Survey of films with (001) faces with respect to band gap, electron affinity and ionisation energy

Calculations with HSE06@PBE in GPAW 26.7.0 were carried out for 14 films with (001) faces. The table gives the resulting band gap, electron affinity and ionisation energy. The geometries were taken from an earlier relaxation carried out with LDA.

| crystal | crystal structure | film | band gap (eV) | electron affinity (eV) | ionisation energy (eV) |
|---|---|---|---|---|---|
| RbF(001) | rock salt | 16.4 Å | 6.80 | 0.62 | 7.43 |
| Ta2O5(001) | C2/m | 13.8 Å | 4.00 | 3.61 | 7.61 |
| PbS(001) | rock salt | 11.7 Å | 1.54 | 3.02 | 4.56 |
| AlGaO3(001) | C2/m | 11.0 Å | 3.43 | 4.70 | 8.13 |
| SiO2(001) | P4_12_12 | 8.5 Å | 5.70 | 3.59 | 9.29 |
| BaCO3(001) | Pnma | 13.3 Å | 4.94 | 0.55 | 5.49 |
| HfO2(001) | rutile | 8.0 Å | 4.78 | 1.61 | 6.39 |
| Ba2SnO4(001) | I4/mmm | 19.8 Å | 4.11 | 0.90 | 5.01 |
| TaNO(001) | P2_1/c | 5.1 Å | 3.26 | 4.36 | 7.62 |
| ZnSnO3(001) | C2/m | 17.4 Å | 3.14 | 5.96 | 9.10 |
| PdPtSe2S2(001) | P2_1/c | 8.4 Å | 0.56 | 4.68 | 5.25 |
| ZrHfO4(001) | P2_1/c | 8.0 Å | 5.17 | 2.36 | 7.53 |
| ZrSO(001) | P2_13 | 5.6 Å | 3.49 | 2.53 | 6.01 |
| MgO(001) | rock salt | 12.5 Å | 5.26 | 1.22 | 6.48 |

- Of the crystals in the table, RbF(001) has the largest band gap at 6.80 eV, and PdPtSe2S2(001) the smallest at 0.56 eV.
- As a rule, the crystals whose band gap is larger are those whose electron affinity is smaller. The tendency is not without exceptions.
- The tendency does not hold for SiO2(001) and Ba2SnO4(001): with 5.70 eV the band gap of SiO2(001) is larger than the 4.11 eV of Ba2SnO4(001), while the electron affinity of SiO2(001), 3.59 eV, is larger than that of Ba2SnO4(001), 0.90 eV.
- AlGaO3(001) and ZrSO(001) have nearly the same band gap (3.43 eV and 3.49 eV), yet their electron affinities differ clearly, at 4.70 eV and 2.53 eV.
- The 3 crystals that contain sulfur have a mean band gap of 1.86 eV, compared with 4.60 eV for the remaining ones.